# Results for crystals that contain aluminium: elastic constant C12 and elastic constant C11

For 12 crystals that contain aluminium, the elastic constant C12 and elastic constant C11 were calculated with Quantum ESPRESSO 7.5 at the PBEsol level. The results are given in the table.

```json
[
  {"crystal": "Al4Sb3As", "structure": "P-4m2", "C12 (GPa)": 24.8, "C11 (GPa)": 105.3},
  {"crystal": "Al2GaSb2As", "structure": "I-4m2", "C12 (GPa)": 24.7, "C11 (GPa)": 109.9},
  {"crystal": "AlInS3", "structure": "P6_3/mmc", "C12 (GPa)": 83.8, "C11 (GPa)": 121.7},
  {"crystal": "ScAlAg2", "structure": "Heusler", "C12 (GPa)": 99.4, "C11 (GPa)": 124.8},
  {"crystal": "AlGa2AsP2", "structure": "I-4m2", "C12 (GPa)": 30.7, "C11 (GPa)": 152.1},
  {"crystal": "AlBAs2", "structure": "P3m1", "C12 (GPa)": 44.3, "C11 (GPa)": 168.6},
  {"crystal": "CdAl2O4", "structure": "spinel", "C12 (GPa)": 160.4, "C11 (GPa)": 239.3},
  {"crystal": "Al2CoCu", "structure": "P4/mmm", "C12 (GPa)": 51.4, "C11 (GPa)": 301.5},
  {"crystal": "ScAl5N6", "structure": "R3", "C12 (GPa)": 149.0, "C11 (GPa)": 333.7},
  {"crystal": "AlGaIn2O6", "structure": "R-3", "C12 (GPa)": 154.0, "C11 (GPa)": 346.2},
  {"crystal": "YScAlN3", "structure": "P3m1", "C12 (GPa)": 131.2, "C11 (GPa)": 371.9},
  {"crystal": "TiAl2Ru3", "structure": "P4/mmm", "C12 (GPa)": 145.1, "C11 (GPa)": 373.6}
]
```

The elastic constant C12 and the elastic constant C11 are found to rise together in most cases. Not every pair fits. For CdAl2O4 the elastic constant C12 is 160.4 GPa and the elastic constant C11 is 239.3 GPa. For YScAlN3 they are 131.2 GPa and 371.9 GPa. The elastic constant C11 of CdAl2O4 is lower, although its elastic constant C12 is higher. A further exception is observed for AlInS3 and AlGa2AsP2: the elastic constant C12 of AlInS3 is higher (83.8 GPa against 30.7 GPa), but its elastic constant C11 is lower than that of AlGa2AsP2 (121.7 GPa against 152.1 GPa). The mean elastic constant C11 is 134.0 GPa for the 4 crystals that contain arsenic and 276.6 GPa for those that do not. Among the crystals listed, the elastic constant C11 is highest for TiAl2Ru3, at 373.6 GPa, and lowest for Al4Sb3As, at 105.3 GPa.